Crystals of space group P4/nmm that contain nitrogen and their calculated minimum direct gaps

For 6 crystals of space group P4/nmm that contain nitrogen, the minimum direct gaps given below were obtained from r2SCAN calculations performed in GPAW. The mean atomic mass requires no calculation, since it is fixed by the chemical formula.

\begin{tabular}{lrr}
\hline
crystal & minimum direct gap (eV) & mean atomic mass (u) \\
\hline
HfPbN2 & 1.0 & 103.43 \\
TiPbN2 & 0.9 & 70.77 \\
ScInN2 & 1.0 & 46.95 \\
YScN2 & 0.5 & 40.47 \\
YAlN2 & 0.8 & 35.98 \\
ScAlN2 & 0.7 & 24.99 \\
\hline
\end{tabular}

In most cases, the mean atomic mass is higher where the minimum direct gap is larger. ScInN2 and TiPbN2 depart from this tendency. ScInN2 has the larger minimum direct gap (1.0 eV against 0.9 eV), yet its mean atomic mass (46.95 u) is lower than that of TiPbN2 (70.77 u). For the 3 crystals that contain scandium, the minimum direct gap averages 0.7 eV. The other crystals average 0.9 eV.